Minimum optical phonon frequency, formation energy, band gap and shear modulus of crystals that contain scandium

The table lists minimum optical phonon frequency, formation energy, band gap and shear modulus for 13 crystals that contain scandium, calculated with PBEsol in the unnamed plane-wave code.

| crystal | min. optical phonon at Γ (cm⁻¹) | formation energy (eV/atom) | band gap (eV) | shear modulus (GPa) |
|---|---|---|---|---|
| ScTaO4 (Pnc2) | 132.89 | -3.25 | 3.61 | 74 |
| Sr2ScNbO6 (Fm-3m) | -158.31 | -3.20 | 2.77 | 97 |
| La2ScGaO6 (P2_1/c) | 86.54 | -3.19 | 4.29 | 80 |
| ScAl2GaO6 (R3) | 194.18 | -2.89 | 4.69 | 107 |
| ScInW2O8 (P-3m1) | 14.63 | -2.31 | 3.23 | 17 |
| ScAlBi2O6 (P-6m2) | 47.95 | -2.15 | 1.15 | 49 |
| Sc7AlN8 (C2/m) | 170.39 | -1.94 | 0.00 | 162 |
| YSc2N3 (Immm) | 152.77 | -1.94 | 0.00 | 145 |
| Sc3Al2N5 (Immm) | 142.27 | -1.71 | 0.52 | 162 |
| Sc2AlGaN4 (Cm) | 133.88 | -1.33 | 0.93 | 139 |
| LaScP (I4/mmm) | 86.12 | -1.09 | 0.00 | 30 |
| Sc2Al4FeGe2 (I4/mmm) | 92.04 | -0.58 | 0.00 | 58 |
| MgScGe (P6_3/mmc) | 101.26 | -0.51 | 0.00 | 49 |

For ScTaO4 and Sc2AlGaN4, minimum optical phonon frequency nearly matches (132.89 cm⁻¹ vs 133.88 cm⁻¹), but shear modulus does not (74 GPa vs 139 GPa). A higher minimum optical phonon frequency generally goes with a higher shear modulus here, though not in every case. MgScGe and Sr2ScNbO6 go against this: MgScGe has the higher minimum optical phonon frequency (101.26 cm⁻¹ against -158.31 cm⁻¹) but the lower shear modulus (49 GPa against 97 GPa). Shear modulus averages 152 GPa over the 4 crystals that contain nitrogen and 62 GPa over the remaining ones.

Measured band gaps are usually larger than those from PBEsol. Phonon frequencies below zero denote imaginary modes and show that this form of the structure is unstable.